Exciton binding energy and refractive index at 589 nm with excitons of crystals of space group R3

For 8 crystals of space group R3 we computed the exciton binding energy and refractive index at 589 nm with excitons with HSE06+BSE in VASP, and the results are collected in the table. We did not relax the structures with the same method. They had been relaxed with HSE06 before these calculations. The mean atomic mass is not a calculated property here. It is taken straight from the composition given by the formula.

| crystal | binding energy of the lowest direct exciton (eV) | mean atomic mass (u) | refractive index at 589 nm, with excitons |
|---|---|---|---|
| Mg2HfTiO6 | 1.24 | 37.1 | 2.1 |
| HfTiZn2O6 | 0.92 | 45.3 | 2.2 |
| ZrTiZn2O6 | 0.88 | 36.6 | 2.2 |
| TiZn2GeO6 | 0.82 | 34.7 | 2.2 |
| TiZn2SnO6 | 0.81 | 39.3 | 2.2 |
| LiNb2AgO6 | 0.52 | 39.7 | 2.4 |
| LiTaNbAgO6 | 0.46 | 48.5 | 2.4 |
| LiTa2AgO6 | 0.39 | 57.3 | 2.3 |

If you compare two crystals from the table, the one with the higher refractive index at 589 nm with excitons usually has the smaller exciton binding energy. An example that breaks the trend is LiNb2AgO6, which has a higher refractive index at 589 nm with excitons than LiTa2AgO6 (2.4 and 2.3) but an exciton binding energy that is larger (0.52 eV and 0.39 eV). Of the crystals in the table, 5 contain titanium. Their mean exciton binding energy is 0.93 eV, while the others have a mean of 0.46 eV. The largest exciton binding energy belongs to Mg2HfTiO6 (1.24 eV), the smallest exciton binding energy to LiTa2AgO6 (0.39 eV).